**Results for crystals that contain zirconium: density and formation energy**

The table below lists the density and formation energy of 11 crystals that contain zirconium, calculated with HSE06 in the unnamed code. We did not compute the mean atomic mass. It was obtained from the chemical formula.

| crystal | structure | mean atomic mass (u) | density (g/cm³) | formation energy (eV/atom) |
|---|---|---|---|---|
| CaZrAl2O6 | R32 | 28.13 | 4.773 | −3.173 |
| SrSc2ZrO6 | P4/mmm | 36.48 | 4.845 | −2.981 |
| BaZrAl2O6 | R32 | 37.85 | 5.836 | −2.976 |
| ZrAl2PbO6 | R32 | 44.84 | 7.149 | −2.605 |
| ZrSnPb2O6 | Pmm2 | 72.03 | 8.459 | −1.957 |
| Zr4Ti3SnO16 | Pmm2 | 36.80 | 5.190 | −3.128 |
| ZrSnO4 | Pmma | 45.66 | 6.113 | −2.612 |
| ZrSnO4 | I4_1/a | 45.66 | 6.674 | −2.555 |
| Zr2TiSnO8 | Pmma | 39.75 | 5.507 | −2.960 |
| ZrTiO4 | Pmma | 33.85 | 4.858 | −3.305 |
| ZrSn3O8 | I-42m | 47.95 | 7.003 | −2.021 |

On the whole, the formation energy tended to be higher where the mean atomic mass was higher. The trend did not hold for Zr4Ti3SnO16 and SrSc2ZrO6: Zr4Ti3SnO16 had the higher mean atomic mass (36.80 u, against 36.48 u for SrSc2ZrO6), but its formation energy, −3.128 eV/atom, was lower than that of SrSc2ZrO6, −2.981 eV/atom. The mean formation energy was −3.131 eV/atom among the 3 crystals that contain titanium and −2.610 eV/atom among the rest. Of the crystals in the table, ZrSnPb2O6 had the highest formation energy (−1.957 eV/atom) and ZrTiO4 the lowest formation energy (−3.305 eV/atom).